### Crystals that contain arsenic: volume per atom and density

The following values of volume per atom and density were calculated for 10 crystals that contain arsenic with PET-OMAD-S, using UPET. The mean atomic mass in the table is taken from the chemical formula, not from the calculations.

| crystal | structure | volume per atom (Å³) | density (g/cm³) | mean atomic mass (u) |
|---|---|---|---|---|
| LaOs4As12 | Im-3 | 18.327 | 9.6 | 106 |
| TiAsTe | Immm | 19.677 | 7.0 | 83 |
| Ga3B2SbAs4 | R3m | 19.817 | 5.5 | 65 |
| Al4Ga4SbAs7 | Pm | 23.488 | 4.6 | 65 |
| Al2Ga3As5 | Cm | 22.811 | 4.6 | 64 |
| Mg6BiAs3 | R-3m | 24.887 | 3.9 | 58 |
| Al4SbAs3 | R3m | 24.357 | 3.9 | 57 |
| Al2In3AsN4 | R3m | 15.565 | 5.6 | 53 |
| B12Bi2SbAs3P6 | Pm | 13.691 | 5.5 | 45 |
| Al4GaAs2P3 | Imm2 | 21.337 | 3.3 | 42 |

LaOs4As12 shows the highest density, 9.6 g/cm³, while Al4GaAs2P3 shows the lowest density, 3.3 g/cm³. In most cases, a higher density goes with a smaller volume per atom. The tendency does not hold for TiAsTe and B12Bi2SbAs3P6. The density of TiAsTe is higher, 7.0 g/cm³ against 5.5 g/cm³, but its volume per atom, 19.677 Å³, is larger than that of B12Bi2SbAs3P6, 13.691 Å³. TiAsTe is the denser of the two, although its volume per atom is larger than that of B12Bi2SbAs3P6. The reason is the mean atomic mass, which is 83 u for TiAsTe against 45 u for B12Bi2SbAs3P6. The mean density is 4.4 g/cm³ among the 5 crystals that contain aluminium and 6.3 g/cm³ among the others.